The table lists the volume per atom and maximum zone-centre phonon frequency without LO shift of 12 crystals of the CsCl type that contain ruthenium, calculated with PET-OMat-S in UPET 0.3.1. Unlike the other columns, the mean atomic mass is derived from the formula rather than calculated.

```
crystal  volume per atom (Å³)  max. phonon at Γ, no LO shift (cm⁻¹)  mean atomic mass (u)
GaRu                     13.9                                   208                  85.4
RuGe                     14.0                                   157                  86.8
RuSi                     12.7                                   230                  64.6
MnRu                     13.4                                   221                  78.0
FeRu                     13.0                                   201                  78.5
NbRu                     16.1                                   130                  97.0
NiRu                     12.3                                   220                  79.9
AlRu                     13.6                                   305                  64.0
CoRu                     12.5                                   187                  80.0
InRu                     16.9                                   189                 107.9
CuRu                     12.9                                   254                  82.3
TaRu                     15.9                                   141                 141.0
```

A larger volume per atom is, in most cases, accompanied by a higher mean atomic mass. AlRu departs from this trend. Its volume per atom is larger than that of CoRu (13.6 Å³ against 12.5 Å³), yet its mean atomic mass is lower (64.0 u against 80.0 u). In the series AlRu 13.6 Å³, GaRu 13.9 Å³, InRu 16.9 Å³, the volume per atom rises at each step down the group.